I ran PBEsol calculations in GPAW 26.7.0 for 10 crystals of space group C2, and the table gives the resulting effective electron mass, minimum direct gap and effective hole mass.

| crystal | electron mass (mₑ) | minimum direct gap (eV) | hole mass (mₑ) |
|---|---|---|---|
| MgZnAs2O7 | 0.3 | 2.778 | 3.4 |
| GeC3O8 | 0.9 | 3.942 | 2.1 |
| Lu3Y3Ta2O14 | 1.2 | 3.557 | 1.8 |
| Sc2In2P3F3 | 0.2 | 0.441 | 1.2 |
| K2Hg3Sn2S8 | 0.4 | 1.848 | 0.9 |
| Al2B3N5 | 0.4 | 3.676 | 0.6 |
| BiSbS3 | 0.3 | 1.109 | 0.6 |
| MgZn5O6 | 0.2 | 1.004 | 0.5 |
| AlGaCu2Te2Se2 | 0.1 | 0.420 | 0.2 |
| Al3In2As5 | 0.1 | 0.953 | 0.2 |

The 4 crystals that contain oxygen had a mean effective electron mass of 0.7 mₑ, against 0.2 mₑ for the rest. Crystals with a larger minimum direct gap mostly had a larger effective electron mass as well. This did not hold for MgZnAs2O7 compared with K2Hg3Sn2S8. With a larger minimum direct gap of 2.778 eV against 1.848 eV, MgZnAs2O7 still had a smaller effective electron mass, 0.3 mₑ against 0.4 mₑ.